The following values of band gap, ionisation energy and electron affinity were computed for 10 films that contain tellurium. All calculations were performed with MS2 in VASP. Before the values were computed, the structures were relaxed with PBEsol.

| crystal | crystal structure | film | band gap (eV) | ionisation energy (eV) | electron affinity (eV) |
|---|---|---|---|---|---|
| K4TeC4S3N4(010) | – | 13 Å, Te at the surface | 4.040 | 5.734 | 1.7 |
| Cd3Te2Se(110) | – | 14 Å, Se at the surface | 1.290 | 5.469 | 4.2 |
| CdTe(110) | – | 14 Å, Te at the surface | 1.519 | 5.366 | 3.8 |
| TeSe(100) | C2 | 16.7 Å | 0.277 | 5.207 | 4.9 |
| Cd3TeSe2(10-10) | – | 11 Å, Te at the surface | 0.997 | 5.189 | 4.2 |
| Sb4Te5Se(010) | C2/m | 4.2 Å | 1.361 | 5.023 | 3.7 |
| GePb4Te4Se(11-20) | R3m | 8.8 Å | 0.822 | 4.774 | 4.0 |
| InTe(101) | I4/mcm | 5.4 Å | 0.640 | 4.718 | 4.1 |
| LiSbTe2(11-20) | R-3m | 8.5 Å | 0.683 | 4.710 | 4.0 |
| NaSbTe2(11-20) | R-3m | 10.9 Å | 0.586 | 4.556 | 4.0 |

- The band gap ranges from 0.277 eV for TeSe(100) to 4.040 eV for K4TeC4S3N4(010).
- A tendency can be seen in the table: where the ionisation energy is higher, the band gap is usually larger too.
- An exception to this is found in TeSe(100) and GePb4Te4Se(11-20). The ionisation energy of TeSe(100) is higher (5.207 eV against 4.774 eV), yet its band gap is smaller, at 0.277 eV compared with 0.822 eV.